### How crystals that contain zirconium compare in density and volume per atom

For 9 crystals that contain zirconium, we calculated the density and volume per atom. The calculations used PBE and were carried out in the unnamed code.

```
crystal                    density (g/cm³)  volume per atom (Å³)
MgZrC (P4/mmm)                       3.293                  21.4
SrZr2O3 (P6/mmm)                     3.565                  24.7
Zr5N (P6/mmm)                        4.031                  32.3
ZrTiAl2O7 (P1)                       4.434                  10.4
Zr2SeS2 (P-6m2)                      4.595                  23.5
ZrTaS3 (cubic perovskite)            5.767                  21.2
Zr7B (R-3m)                          6.039                  22.3
Zr2NbTe4 (C2/m)                      7.063                  26.4
ZrTa3Nb (Pm-3m)                     10.774                  22.4
```

Sorting the crystals by volume per atom does not sort them by density in any recognisable way. Density follows from two numbers. One is the mean atomic mass in u. The other is the volume per atom in Å³. Dividing the first by the second and multiplying by 1.6605 gives the density in g/cm³. With PBE, crystals usually come out slightly too large. Their densities are then slightly too low.